For 16 crystals with the rock-salt structure, we calculated the density and lattice parameter a with PBEsol+D3, using GPAW, and the results are collected in the table below.

| crystal | density (g/cm³) | a (Å) |
|---|---|---|
| LiH | 0.9 | 3.915 |
| LiCl | 2.2 | 5.008 |
| MgS | 2.7 | 5.156 |
| LiF | 2.8 | 3.931 |
| CaO | 3.5 | 4.746 |
| CsH | 3.8 | 6.167 |
| TiC | 5.1 | 4.275 |
| ZrS | 6.1 | 5.132 |
| CoO | 6.5 | 4.251 |
| SnTe | 6.8 | 6.231 |
| ZrC | 6.9 | 4.641 |
| NiO | 7.1 | 4.128 |
| PbTe | 8.6 | 6.382 |
| HfC | 13.1 | 4.594 |
| HfN | 14.2 | 4.479 |
| TaN | 15.7 | 4.350 |

Of all the entries, PbTe reaches the largest lattice parameter a, 6.382 Å, whereas LiH shows the smallest, 3.915 Å. Sorting the crystals by density brings no visible order to their lattice parameter a. Along TiC 4.275 Å, ZrC 4.641 Å, HfC 4.594 Å, in which only one element changes down its group, the lattice parameter a follows no steady trend. The density of SnTe (6.8 g/cm³) is close to that of ZrC (6.9 g/cm³), whereas their lattice parameter a is clearly different (6.231 Å and 4.641 Å).